## Densities of states near the Fermi level calculated for crystals of three elements

In this example, 13 crystals of three elements are compared. Their densities of states near the Fermi level were calculated with LDA, using Elk. A different method, r2SCAN, had been used to relax the crystal structures before these calculations were made. Unlike the other values, the mean atomic mass is not a calculated result. It is taken from the formula.

```
crystal   structure  DOS within 0.2 eV of the Fermi level (states/eV per atom)  mean atomic mass (u)
LiMg2Zn     Heusler                                                       0.26                 30.23
TiNbN2       P4/mmm                                                       0.48                 42.20
ZrHfN2        P-6m2                                                       0.27                 74.43
TaNbSi2      P4/mmm                                                       0.65                 82.51
ZrTaW          Imma                                                       1.11                152.00
Hf2Si3Ge         C2                                                       0.31                 85.64
MgZn2Cu      P4/mmm                                                       0.23                 54.65
NiIrSi4      P4/mmm                                                       0.19                 60.54
MgSc3O        Pm-3m                                                       0.60                 35.03
Ta5NbC3        P31m                                                       0.27                114.85
VWSi4          C2/m                                                       0.33                 57.85
NiCu5Sn2       Amm2                                                       0.40                 76.73
Lu3InC        Pm-3m                                                       0.15                130.35
```

If the mean atomic mass and the density of states near the Fermi level of the crystals are compared, no clear pattern is found. The lowest density of states near the Fermi level in this set, 0.15 states/eV per atom, belongs to Lu3InC, and the highest density of states near the Fermi level, 1.11 states/eV per atom, belongs to ZrTaW.